### Density, formation energy and mean nearest-neighbour distance for crystals that contain copper

The table below gives calculated density, formation energy and mean nearest-neighbour distance for 16 crystals that contain copper, obtained with PBEsol as implemented in GPAW. Please note that the mean atomic mass is fixed by the formula alone and is not one of the calculated quantities.

| crystal | structure | density (g/cm³) | formation energy (eV/atom) | mean atomic mass (u) | mean nearest-neighbour distance (Å) |
|---|---|---|---|---|---|
| CuPtIr | P3m1 | 18.27 | 0.056 | 150.3 | 2.62 |
| CuPt2 | I4/mcm | 17.81 | 0.108 | 151.2 | 2.48 |
| Ga4NiCu4Ir | P4mm | 10.07 | -0.118 | 78.4 | 2.54 |
| CoNi2Cu3Sn2 | Pm | 9.67 | -0.055 | 75.5 | 2.57 |
| CdCu | P4mm | 9.44 | 0.026 | 88.0 | 2.64 |
| Ni3Cu | P-6m2 | 9.33 | 0.037 | 59.9 | 2.45 |
| NiCu | P-3m1 | 9.31 | 0.032 | 61.1 | 2.46 |
| CoCu | Imma | 9.28 | 0.160 | 61.2 | 2.49 |
| AlCu6Ge | Pmm2 | 8.18 | -0.119 | 60.1 | 2.57 |
| Cu2ZnSnSe4 | I-42m | 5.73 | -0.365 | 78.4 | 2.42 |
| VCu3O4 | I-42m | 5.57 | -1.172 | 38.2 | 1.86 |
| CdCuS2 | C2/m | 5.40 | -0.294 | 60.0 | 2.37 |
| MgCu2SnSe4 | I-42m | 5.13 | -0.493 | 73.2 | 2.44 |
| In2Cu2SeS3 | C2 | 5.11 | -0.494 | 66.5 | 2.35 |
| CuCl | zinc blende | 4.39 | -0.421 | 49.5 | 2.30 |
| CsRbCu2S4 | C2/m | 3.01 | -0.580 | 59.2 | 2.49 |

CoCu has the highest formation energy of all entries, at 0.160 eV/atom. At the other end is VCu3O4, with -1.172 eV/atom. Sorting the table by formation energy shows that the density is mostly higher where the formation energy is higher, though not in every case. The trend does not hold for CoCu and Ga4NiCu4Ir. Although CoCu has the higher formation energy of the two (0.160 eV/atom versus -0.118 eV/atom), its density of 9.28 g/cm³ is lower than that of Ga4NiCu4Ir (10.07 g/cm³). Likewise, CuCl has a higher formation energy than VCu3O4 (-0.421 eV/atom versus -1.172 eV/atom), whilst its density is lower (4.39 g/cm³ versus 5.57 g/cm³).